## Density and band gap across crystals of space group P4/mmm that contain oxygen

For 16 crystals of space group P4/mmm that contain oxygen, the density and band gap were calculated with r2SCAN. The calculations were run in VASP 6.6.1, and the results are collected in the table below. The mean atomic mass is determined by the formula and does not depend on the calculations.

| crystal | density (g/cm³) | mean atomic mass (u) | band gap (eV) |
|---|---|---|---|
| Ca2SO | 2.80 | 32.05 | 2.754 |
| CaTiSO2 | 3.42 | 30.40 | 1.213 |
| Mg2ZrTiO6 | 3.79 | 28.37 | 1.256 |
| KScTi2O6 | 4.05 | 27.58 | 1.805 |
| Mg2ZnSnO4 | 5.31 | 37.09 | 0.000 |
| SrZrAl2O6 | 5.45 | 32.88 | 2.119 |
| CsNaNb2O6 | 5.53 | 43.77 | 1.812 |
| Ba2ScBiO6 | 6.94 | 62.46 | 0.000 |
| YBi2ClO4 | 7.52 | 75.79 | 1.837 |
| KHf2InO6 | 7.53 | 60.69 | 0.484 |
| Ba2TaBiO6 | 7.95 | 76.06 | 0.000 |
| ScVPb2O6 | 7.96 | 60.63 | 0.000 |
| ScPb2PO6 | 8.07 | 58.63 | 1.250 |
| SrAuO2 | 8.66 | 79.15 | 0.000 |
| BaHfSnPbO6 | 8.73 | 73.77 | 2.784 |
| Hf2SnPbO6 | 9.34 | 77.89 | 2.457 |

The density ranges from 2.80 g/cm³ for Ca2SO to 9.34 g/cm³ for Hf2SnPbO6. A higher density usually goes together with a higher mean atomic mass in this table.

The tendency does not hold for ScPb2PO6 and YBi2ClO4: ScPb2PO6 has the higher density, 8.07 g/cm³ against 7.52 g/cm³, but a lower mean atomic mass, 58.63 u against 75.79 u. Of the two, YBi2ClO4 is the less dense, although its atoms are heavier. The reason is that its atoms take up more room, with a volume per atom of 16.75 Å³ against 12.07 Å³ for ScPb2PO6. Density is the mean atomic mass divided by the volume per atom. The larger volume therefore outweighs the higher mass. The mean density is 3.75 g/cm³ for the 3 crystals that contain titanium. It is 7.06 g/cm³ for all other crystals in the table.